Band gap, density and lattice parameter a of crystals of space group Pmm2 that contain selenium: calculated values

The following table holds the band gap, density and lattice parameter a of 7 crystals of space group Pmm2 that contain selenium. The values come from calculations in GPAW with r2SCAN. The mean atomic mass is taken from the formula, not calculated.

| crystal | band gap (eV) | density (g/cm³) | a (Å) | mean atomic mass (u) |
|---|---|---|---|---|
| SnPb3Se4 | 0.27 | 7.539 | 4.332 | 132.02 |
| HgSnTeSe | 0.00 | 7.531 | 4.422 | 131.47 |
| CdHgTeSe | 0.16 | 6.700 | 4.512 | 129.89 |
| TlCuSeS | 0.00 | 6.558 | 4.088 | 94.74 |
| InCuSeS | 0.22 | 5.250 | 4.014 | 72.35 |
| GaCuSeS | 0.50 | 5.001 | 3.799 | 61.08 |
| AlCuSeS | 1.52 | 4.188 | 3.777 | 50.39 |

As a tendency, the crystals with the larger lattice parameters a also have the higher densities. The tendency does not hold for CdHgTeSe compared with SnPb3Se4. Although the lattice parameter a of CdHgTeSe is larger, at 4.512 Å against 4.332 Å, its density of 6.700 g/cm³ is lower than the 7.539 g/cm³ of SnPb3Se4. Splitting the table gives 4 crystals that contain sulfur, with a mean lattice parameter a of 3.920 Å. The other crystals average 4.422 Å. The lattice parameter a ranges from 3.777 Å for AlCuSeS to 4.512 Å for CdHgTeSe. In the series AlCuSeS 3.777 Å, GaCuSeS 3.799 Å, InCuSeS 4.014 Å, TlCuSeS 4.088 Å, one element moves down a group of the periodic table, and the lattice parameter a rises at every step.